## Shear modulus, elastic constant C11 and Debye temperature of crystals that contain bismuth

Below are shear modulus, elastic constant C11 and Debye temperature of 12 crystals that contain bismuth, calculated with PET-OMat-S using UPET.

| crystal | shear modulus (GPa) | C11 (GPa) | elastic Debye temperature (K) |
|---|---|---|---|
| In2Au2Bi (P3m1) | 5.37 | 62.10 | 81.3 |
| Sc2FeBiO6 (R3) | 62.74 | 260.31 | 464.5 |
| LaFe2BiO6 (R3) | 62.43 | 247.09 | 416.7 |
| LuBi (rock salt) | 25.89 | 117.56 | 167.1 |
| LuFeBi2O6 (R3) | 42.52 | 185.00 | 303.3 |
| Ga2InBi2P (I-4m2) | 16.48 | 60.18 | 171.8 |
| Cs2NaBiF6 (Fm-3m) | 15.60 | 49.92 | 214.8 |
| BaHfBiSb (R3m) | 24.12 | 73.81 | 178.5 |
| GaInBiAs (R3m) | 22.61 | 76.23 | 200.7 |
| Al2Ga3BiAs4 (R3m) | 30.00 | 101.01 | 274.9 |
| GaIn2Bi3 (I-4m2) | 14.94 | 56.04 | 147.3 |
| Ga4In4BiSb3As4 (R3m) | 25.26 | 83.96 | 226.9 |

Sc2FeBiO6 tops the table in shear modulus with 62.74 GPa, while In2Au2Bi sits at the bottom with 5.37 GPa. Crystals with a higher elastic constant C11 mostly have a higher shear modulus too. In2Au2Bi breaks the pattern relative to Cs2NaBiF6, with a higher elastic constant C11 (62.10 GPa vs 49.92 GPa) but a lower shear modulus (5.37 GPa vs 15.60 GPa).